We calculated the density and mean nearest-neighbour distance for 18 crystals that contain tellurium with PBE in VASP 6.6.1. The results are given in the table. The mean atomic mass needed no calculation of the kind described above, since it followed from the formula alone.

```
crystal             density (g/cm³)  mean atomic mass (u)  mean nearest-neighbour distance (Å)
Ba3ZnP2Te (P4/mmm)             4.26                 95.27                                 2.89
Mn2TeSe (P4/mmm)               6.01                 79.11                                 2.79
Pb2TeSe (P-4m2)                5.74                155.24                                 3.04
Mg5PbTe5Se (P3m1)              4.13                 87.14                                 2.79
GaInAg2Te4 (I-4)               5.67                113.84                                 2.74
TiWTe8 (P422)                  6.98                125.25                                 2.85
Ge4TeS3 (R3m)                  4.36                 64.29                                 2.51
Mg2TeSe (P-6m2)                4.45                 63.80                                 2.85
NiPd5Te6 (P-3m1)               8.74                113.03                                 2.77
MgSnTeSe (R3m)                 5.31                 87.40                                 2.93
Hg5Te3Se2 (Imm2)               7.46                154.37                                 2.76
CrMoTe6 (Fm-3m)                5.08                114.19                                 2.63
ZnGeTe2 (R-3m)                 6.42                 98.30                                 2.92
Mg2Hg2TeSe3 (Cm)               5.57                101.79                                 2.66
GeSnTeSe (P4/mmm)              5.96                 99.48                                 3.01
TlBiTeSe (P4/mmm)              8.17                154.98                                 3.15
Na2TeO (P31m)                  3.26                 47.39                                 2.18
TeSeO6 (Pmma)                  4.52                 37.82                                 1.84
```

Reading down the column, we found the highest density for NiPd5Te6 (8.74 g/cm³) and the lowest density for Na2TeO (3.26 g/cm³). When the crystals were compared by density and by mean atomic mass, a higher density was mostly matched by a higher mean atomic mass. This did not hold for Mn2TeSe and CrMoTe6. Although the density was higher for Mn2TeSe (6.01 g/cm³) than for CrMoTe6 (5.08 g/cm³), the mean atomic mass of Mn2TeSe (79.11 u) was lower than that of CrMoTe6 (114.19 u). We found CrMoTe6 to be less dense than Mn2TeSe even though its atoms were heavier. Its volume per atom was 37.334 Å³, compared with 21.869 Å³ for Mn2TeSe. Because density is the mean atomic mass divided by this volume, the larger volume of CrMoTe6 accounted for the result. Likewise, NiPd5Te6 did not follow the pattern. Its density was 8.74 g/cm³, higher than the 5.74 g/cm³ of Pb2TeSe, while its mean atomic mass was 113.03 u and thus lower than the 155.24 u found for Pb2TeSe. Despite having the heavier atoms, Pb2TeSe was the less dense crystal. Its volume per atom was 44.924 Å³, while that of NiPd5Te6 was 21.465 Å³. Density is the mean atomic mass divided by the volume per atom, and here the volume ratio exceeded the mass ratio. Calculations of this kind did not show whether all of these crystals can be made, and some of them exist only on paper.